We calculate the formation energy, effective electron mass, maximum zone-centre phonon frequency without LO shift and minimum optical phonon frequency of 7 crystals that contain indium with PBEsol in VASP 6.6.1 and collect the values in the table below.

| crystal | formation energy (eV/atom) | electron mass (mₑ) | max. phonon at Γ, no LO shift (cm⁻¹) | min. optical phonon at Γ (cm⁻¹) |
|---|---|---|---|---|
| ScInW2O8 (P-3m1) | -2.30 | 1.17 | 995 | 24.0 |
| Al2Ga2InP5 (Imm2) | -0.42 | 0.34 | 446 | 62.9 |
| Al3InAs2P2 (P3m1) | -0.39 | 0.33 | 424 | 44.5 |
| Al2InAs2P (Cm) | -0.38 | 0.33 | 411 | 68.0 |
| YAl2InN4 (I-4) | -1.09 | 0.25 | 673 | 162.9 |
| TaInPt (half-Heusler) | -0.38 | 0.20 | 188 | 153.1 |
| InBN2 (R3m) | 0.03 | 0.17 | 1152 | 159.4 |

The table shows a tendency for the formation energy to decrease as the effective electron mass increases. Al3InAs2P2 and YAl2InN4 go against this tendency: Al3InAs2P2 has the larger effective electron mass (0.33 mₑ against 0.25 mₑ), yet its formation energy is higher (-0.39 eV/atom against -1.09 eV/atom). InBN2 has the highest formation energy in the table, 0.03 eV/atom, and ScInW2O8 the lowest, -2.30 eV/atom.